# Tabulated minimum direct gap, ionisation energy and electron affinity for sheets that contain tellurium

In the table that follows, 12 sheets that contain tellurium are listed together with their minimum direct gap, ionisation energy and electron affinity, as calculated with LDA in GPAW. The crystal structures had been relaxed beforehand with r2SCAN+rVV10.

| crystal | form | minimum direct gap (eV) | ionisation energy (eV) | electron affinity (eV) |
|---|---|---|---|---|
| GeSnBi4Te8 | single layer | 1.039 | 4.96 | 4.3 |
| GeBiSbTe4 | 2 layers | 0.543 | 5.00 | 4.5 |
| Ge2TeSe | 2 layers | 0.893 | 4.58 | 3.7 |
| Sb4Te3Se3 | single layer | 0.623 | 5.09 | 4.8 |
| WTe2 | 2 layers | 1.022 | 4.96 | 3.9 |
| PbPTe3 | single layer | 1.204 | 5.37 | 4.3 |
| Sn2TeSe | single layer | 0.946 | 4.55 | 3.6 |
| GeSnSb4Te8 | single layer | 0.778 | 4.75 | 4.2 |
| ScInTe3 | 2 layers | 0.536 | 5.33 | 4.9 |
| SnTe | 3 layers | 0.630 | 4.36 | 3.8 |
| SnBiSbTe4 | single layer | 0.830 | 5.21 | 4.6 |
| WMoTe4 | 3 layers | 1.047 | 5.09 | 4.0 |

- Among the crystals listed, ScInTe3 has the largest electron affinity, at 4.9 eV, whereas the smallest electron affinity, 3.6 eV, belongs to Sn2TeSe.
- The ionisation energy and the electron affinity are broadly related in the same sense, a higher ionisation energy usually going with a larger electron affinity.
- Comparison of PbPTe3 with Sb4Te3Se3 shows a departure from this pattern. The ionisation energy of PbPTe3 is higher (5.37 eV compared with 5.09 eV), whereas its electron affinity is smaller (4.3 eV compared with 4.8 eV).
- Of the crystals listed, 4 contain antimony. Their mean electron affinity is 4.5 eV, against 4.1 eV for the others.